Worked example: defect formation energy and density of states near the Fermi level of point defects in crystals that contain germanium

For 11 point defects in crystals that contain germanium, the defect formation energy and density of states near the Fermi level are given in the following table. The values were obtained from calculations with PBEsol in Quantum ESPRESSO.

\begin{tabular}{lrrrr}
\hline
crystal & crystal structure & defect & defect formation energy (eV) & DOS within 0.4 eV of the Fermi level (states/eV per atom) \\
\hline
Si3GeSn2 & P3m1 & Sn-on-Ge antisite, cell of 24 atoms & 0.09 & 0.1 \\
Si4GeC3 & P-43m & C-on-Ge antisite, cell of 32 atoms & -2.97 & 0.1 \\
Si2GeC & P3m1 & Ge-on-C antisite (site 2 of 2), cell of 32 atoms & 0.12 & 0.2 \\
MoSiGe & I4mm & O interstitial, cell of 28 atoms & 0.30 & 0.2 \\
Si4GeC & P3m1 & F interstitial, cell of 25 atoms & -2.53 & 0.2 \\
SiGe3Sn4 & P3m1 & Li interstitial, cell of 33 atoms & -0.30 & 0.2 \\
W2Mo2Si5Ge3 & Pm & H interstitial, cell of 25 atoms & 1.07 & 0.2 \\
WSiGe & I4mm & H interstitial, cell of 28 atoms & 1.10 & 0.2 \\
NiPdGe2 & Pmn2\_1 & Ni interstitial, cell of 33 atoms & 0.26 & 0.3 \\
PtGe2 & Pnnm & Pt interstitial, cell of 25 atoms & 1.15 & 0.3 \\
PdPtGe & P-62m & Pt-on-Ge antisite (next to 3 Pd and 6 Pt), cell of 27 atoms & 3.28 & 0.5 \\
\hline
\end{tabular}

- A higher density of states near the Fermi level mostly goes with a higher defect formation energy in this table, but not in every case.
- The trend does not hold everywhere. Compared with the H interstitial in WSiGe, the Ni interstitial in NiPdGe2 has a higher density of states near the Fermi level (0.3 states/eV per atom against 0.2 states/eV per atom), but its defect formation energy is lower (0.26 eV against 1.10 eV).
- A second case of this kind is given by the F interstitial in Si4GeC and the Sn-on-Ge antisite in Si3GeSn2. The density of states near the Fermi level is 0.2 states/eV per atom for the F interstitial in Si4GeC and 0.1 states/eV per atom for the Sn-on-Ge antisite in Si3GeSn2, so it is higher for the F interstitial in Si4GeC. The defect formation energy, however, is −2.53 eV for the F interstitial in Si4GeC and 0.09 eV for the Sn-on-Ge antisite in Si3GeSn2, which means that it is lower for the F interstitial in Si4GeC.
- Of all crystals in the table, the Pt-on-Ge antisite in PdPtGe has the highest defect formation energy, 3.28 eV, while the C-on-Ge antisite in Si4GeC3 has the lowest defect formation energy, −2.97 eV.

The defects are neutral, and their energies are given for atoms exchanged with the pure elements.